The table below collects the maximum atomic spin moment and mean nearest-neighbour distance of 13 films that contain chromium, all of them calculated with PBE in GPAW 26.7.0.

```json
[
  {"crystal": "CrCuS2(11-20)", "crystal structure": "R3m", "film": "3.5 Å", "max. spin moment of an atom (μB)": 2.74, "mean nearest-neighbour distance (Å)": 2.251},
  {"crystal": "CrCuAsBr(11-20)", "crystal structure": "R3m", "film": "3.7 Å", "max. spin moment of an atom (μB)": 3.00, "mean nearest-neighbour distance (Å)": 2.428},
  {"crystal": "CrTe(11-20)", "crystal structure": "NiAs type", "film": "8.3 Å", "max. spin moment of an atom (μB)": 3.46, "mean nearest-neighbour distance (Å)": 2.760},
  {"crystal": "CrSb2(101)", "crystal structure": "I4/mcm", "film": "8.6 Å", "max. spin moment of an atom (μB)": 2.77, "mean nearest-neighbour distance (Å)": 2.749},
  {"crystal": "CrSi(11-20)", "crystal structure": "P6_3/mmc", "film": "8.3 Å", "max. spin moment of an atom (μB)": 2.30, "mean nearest-neighbour distance (Å)": 2.337},
  {"crystal": "CrS2(110)", "crystal structure": "I-42d", "film": "5.4 Å", "max. spin moment of an atom (μB)": 2.43, "mean nearest-neighbour distance (Å)": 2.303},
  {"crystal": "Ti2CrN3(10-10)", "crystal structure": "P-3m1", "film": "5.2 Å", "max. spin moment of an atom (μB)": 1.00, "mean nearest-neighbour distance (Å)": 1.911},
  {"crystal": "CrAs(010)", "crystal structure": "Pnma", "film": "3.6 Å", "max. spin moment of an atom (μB)": 2.61, "mean nearest-neighbour distance (Å)": 2.449},
  {"crystal": "NaCrSe2(11-20)", "crystal structure": "–", "film": "8 Å, Na at the surface", "max. spin moment of an atom (μB)": 2.88, "mean nearest-neighbour distance (Å)": 2.574},
  {"crystal": "MnCrTe2(11-20)", "crystal structure": "R3m", "film": "4.4 Å", "max. spin moment of an atom (μB)": 4.10, "mean nearest-neighbour distance (Å)": 2.706},
  {"crystal": "LiCrSeS(11-20)", "crystal structure": "R3m", "film": "7.2 Å", "max. spin moment of an atom (μB)": 2.80, "mean nearest-neighbour distance (Å)": 2.370},
  {"crystal": "Cr3SbP2(001)", "crystal structure": "–", "film": "9 Å, Sb at the surface", "max. spin moment of an atom (μB)": 1.88, "mean nearest-neighbour distance (Å)": 2.373},
  {"crystal": "CrGeTe2(100)", "crystal structure": "Pnnm", "film": "13.6 Å", "max. spin moment of an atom (μB)": 3.46, "mean nearest-neighbour distance (Å)": 2.808}
]
```

The mean nearest-neighbour distance and the maximum atomic spin moment tend to go together: where the mean nearest-neighbour distance is larger, the maximum atomic spin moment is mostly larger as well. Compare Cr3SbP2(001) and CrCuS2(11-20). Although the mean nearest-neighbour distance of Cr3SbP2(001) is larger (2.373 Å against 2.251 Å), its maximum atomic spin moment (1.88 μB) is smaller than the 2.74 μB of CrCuS2(11-20).